Band gaps across crystals with the zinc-blende structure

For this table we took 9 crystals with the zinc-blende structure and ran HSEsol calculations in VASP to get their band gaps. The structures we used had already been relaxed with r2SCAN, a different method from the one used here. We did not compute the mean atomic mass. We just read it off the chemical formula.

```
crystal,band gap (eV),mean atomic mass (u)
GaP,2.204,50
AlP,2.211,29
InAs,0.268,95
GaAs,1.283,72
GaBi,0.000,139
AlAs,2.042,51
GaSb,0.664,96
ZnSe,2.283,72
GeC,2.342,42
```

As a tendency rather than a strict rule, the crystals with the larger band gaps had the lower mean atomic masses. ZnSe and GaP were among the cases that broke the trend. With 2.283 eV, ZnSe had a band gap that was larger than the 2.204 eV of GaP, and still its mean atomic mass of 72 u was higher than the 50 u of GaP.